## Crystals that contain titanium: formation energy, volume per atom and density of states near the Fermi level

This table records the formation energy, volume per atom and density of states near the Fermi level obtained for 10 crystals that contain titanium. All values were calculated with TPSS in VASP.

| crystal | structure | formation energy (eV/atom) | volume per atom (Å³) | DOS within 0.2 eV of the Fermi level (states/eV per atom) |
|---|---|---|---|---|
| HfTi2CN2 | P3m1 | −1.5649 | 10.5 | 0.36 |
| Sr2TiRuO6 | P4/mmm | −2.5413 | 12.2 | 0.38 |
| TiRuBi2O6 | C2/m | −1.4806 | 12.6 | 0.35 |
| TiTaSi2Ge2 | F222 | −0.4626 | 14.8 | 0.27 |
| Ti2RuMo2 | I4/mmm | −0.4219 | 15.1 | 0.49 |
| TiAlPtW | P4mm | −0.4370 | 15.2 | 0.78 |
| TiMoSi | P3m1 | −0.0644 | 15.7 | 0.64 |
| Ti2TaMo3 | P4/mmm | −0.0720 | 16.0 | 1.53 |
| TiNbAl2 | Pmmm | −0.3766 | 16.3 | 0.64 |
| Ti2Cd | I4/mmm | −0.0808 | 18.0 | 0.69 |

A larger volume per atom generally went together with a higher formation energy. TiNbAl2 was an exception when compared with TiMoSi. Its volume per atom was larger, 16.3 Å³ against 15.7 Å³, and yet its formation energy was lower, −0.3766 eV/atom against −0.0644 eV/atom. Of all entries, the volume per atom of Ti2Cd was largest (18.0 Å³), and that of HfTi2CN2 was smallest (10.5 Å³). Averaged over the 3 crystals that contain ruthenium, the volume per atom was 13.3 Å³. For the remaining crystals the mean was 15.2 Å³.